A look at band gap, mean nearest-neighbour distance and formation energy in crystals that contain sulfur

The table below lists the band gap, mean nearest-neighbour distance and formation energy of 8 crystals that contain sulfur, all calculated with revPBE+D3(BJ) in CP2K 2026.2.

```
crystal            band gap (eV)  mean nearest-neighbour distance (Å)  formation energy (eV/atom)
AlInS3 (P6_3/mmc)            1.3                                2.396                       -0.90
CdS (wurtzite)               1.3                                2.530                       -0.72
Cd4SeS3 (P-43m)              1.1                                2.549                       -0.68
Cd2PbSe2S (I-4m2)            1.1                                2.659                       -0.47
Cd2HgSe2S (I-4m2)            0.2                                2.596                       -0.46
Cd5Hg3Se4S4 (R3m)            0.0                                2.583                       -0.43
CdHgSeS (R3m)                0.0                                2.566                       -0.38
Ag5PS4I2 (Amm2)              1.0                                2.377                       -0.30
```

Ag5PS4I2 tops the list for formation energy with -0.30 eV/atom, while AlInS3 comes last with -0.90 eV/atom. As a rule, the band gap falls as the formation energy rises in this table. Not every pair fits. With a formation energy of -0.30 eV/atom, Ag5PS4I2 is ahead of Cd5Hg3Se4S4 at -0.43 eV/atom, but its band gap of 1.0 eV is larger than the 0.0 eV of Cd5Hg3Se4S4. For formation energy, the 3 crystals that contain mercury average -0.42 eV/atom, against -0.61 eV/atom for the others.